# Minimum direct gap, longitudinal speed of sound and Young's modulus in crystals that contain sulfur

For 8 crystals that contain sulfur, the minimum direct gap, longitudinal speed of sound and Young's modulus given below were calculated with r2SCAN+rVV10, using VASP.

| crystal | structure | minimum direct gap (eV) | longitudinal speed of sound (km/s) | Young's modulus (GPa) |
|---|---|---|---|---|
| SnS2 | I-42d | 2.150 | 3.03 | 28 |
| CdHgSeS | Pmm2 | 0.293 | 3.42 | 38 |
| SnS | Pnma | 1.277 | 3.45 | 52 |
| MgCdSeS | Pmm2 | 2.139 | 4.44 | 46 |
| SnS2 | Fd-3m | 1.547 | 4.54 | 78 |
| LuHS | P4/nmm | 0.662 | 4.86 | 165 |
| LaHS | P4/nmm | 0.326 | 5.22 | 113 |
| Mg2SeS | P-4m2 | 3.436 | 5.47 | 51 |

- The Young's modulus is highest for LuHS, at 165 GPa, and lowest for SnS2 (I-42d), at 28 GPa.
- Crystals with a higher longitudinal speed of sound generally have a higher Young's modulus as well.
- Mg2SeS departs from this tendency: its longitudinal speed of sound is higher than that of SnS2 (Fd-3m) (5.47 km/s against 4.54 km/s), yet its Young's modulus is lower (51 GPa against 78 GPa).